**Effective electron mass, mean nearest-neighbour distance and minimum direct gap computed for a set of crystals that contain lanthanum**

Below are the calculated effective electron mass, mean nearest-neighbour distance and minimum direct gap of 12 crystals that contain lanthanum. The calculations used PBEsol as implemented in GPAW.

| crystal | structure | electron mass (mₑ) | mean nearest-neighbour distance (Å) | minimum direct gap (eV) |
|---|---|---|---|---|
| NaLaMg4Sb4 | P2/m | 0.313 | 2.92 | 0.5 |
| BaLaBiH8 | C2 | 0.586 | 2.28 | 1.3 |
| LaLuO3 | Pnma | 1.925 | 2.23 | 4.2 |
| SrLa2SnO6 | P2_1/c | 0.511 | 2.17 | 1.9 |
| LaLuYScO6 | R3 | 0.585 | 2.16 | 3.9 |
| LaCd2SbO6 | R-3 | 0.326 | 2.08 | 2.0 |
| LaZn2SbO6 | R-3 | 0.385 | 2.03 | 2.8 |
| LaLu2AlO6 | I4/m | 0.336 | 2.00 | 2.3 |
| LaScAl2O6 | P4/mmm | 0.702 | 2.00 | 2.2 |
| LaYAl2O6 | I-42m | 0.633 | 2.00 | 3.6 |
| LaLuSi2O7 | C2 | 0.507 | 1.76 | 4.7 |
| LaScSi2O7 | C2 | 2.071 | 1.74 | 4.9 |

Among these crystals, NaLaMg4Sb4 has the largest mean nearest-neighbour distance, 2.92 Å, and LaScSi2O7 has the smallest, 1.74 Å. There is a general tendency for a larger minimum direct gap to go with a smaller mean nearest-neighbour distance. A departure from this pattern is seen for LaLuO3 and LaScAl2O6. Their minimum direct gaps are 4.2 eV and 2.2 eV, so LaLuO3 has the larger minimum direct gap, but the mean nearest-neighbour distances are 2.23 Å and 2.00 Å, so the mean nearest-neighbour distance of LaLuO3 is larger.